In this example we look at 10 point defects in crystals that contain tin. For each of them the table gives the density of states near the Fermi level, outward shift of the neighbours, maximum shift of a host atom and defect formation energy, all calculated with PBE+D3(BJ) using GPAW 26.7.0.

```
crystal   crystal structure                                                defect  DOS within 0.4 eV of the Fermi level (states/eV per atom)  mean outward shift of neighbours (Å)  max. shift of a host atom (Å)  defect formation energy (eV)
ReSnS4                P-6m2            S vacancy (next to 3 Sn), cell of 23 atoms                                                       0.49                                 −0.06                          0.163                         1.393
TiSn3Se8               P2/m            Sn vacancy (site 1 of 2), cell of 23 atoms                                                       0.42                                  0.02                          0.575                         2.838
NbSnSe4               P-3m1           Se vacancy (next to 3 Sn), cell of 23 atoms                                                       0.41                                 −0.05                          0.541                         1.325
SnTeS                  P3m1      Te-on-S antisite (site 1 of 2), cell of 24 atoms                                                       0.38                                  0.06                          0.143                         0.573
TiSnSe4               P-3m1                          Ti vacancy, cell of 23 atoms                                                       0.32                                 −0.10                          0.656                         5.023
TaSnSe4                P2/m  Se vacancy (next to 2 Sn and 1 Ta), cell of 23 atoms                                                       0.29                                  0.05                          0.474                         1.054
Sn2TeS3                P3m1             S vacancy (site 1 of 3), cell of 23 atoms                                                       0.29                                  0.02                          0.625                         1.879
CuSn3O4                P4mm                          Cu vacancy, cell of 31 atoms                                                       0.23                                  0.04                          0.190                         0.512
TiSnTeS3               P3m1                          Ti vacancy, cell of 23 atoms                                                       0.19                                 −0.05                          0.341                         4.131
TiSnS4                 P2/m                    S-on-Sn antisite, cell of 24 atoms                                                       0.13                                 −0.09                          0.211                         1.991
```

The defect formation energy and the outward shift of the neighbours generally move in opposite directions here: where the defect formation energy is higher, the outward shift of the neighbours is usually smaller. We should not expect the rule to hold for every pair. For the Sn vacancy in TiSn3Se8 and the S vacancy in ReSnS4, the defect formation energy values are 2.838 eV and 1.393 eV, so the Sn vacancy in TiSn3Se8 has the higher one, but the outward shift of the neighbours values are 0.02 Å and −0.06 Å, and the outward shift of the neighbours of the Sn vacancy in TiSn3Se8 is larger. It can also help to split the table into groups. The 4 crystals that contain titanium have a mean outward shift of the neighbours of −0.06 Å, while the rest have a mean of 0.01 Å. The defects considered are neutral, and each energy is given for atoms that are exchanged with the pure elements.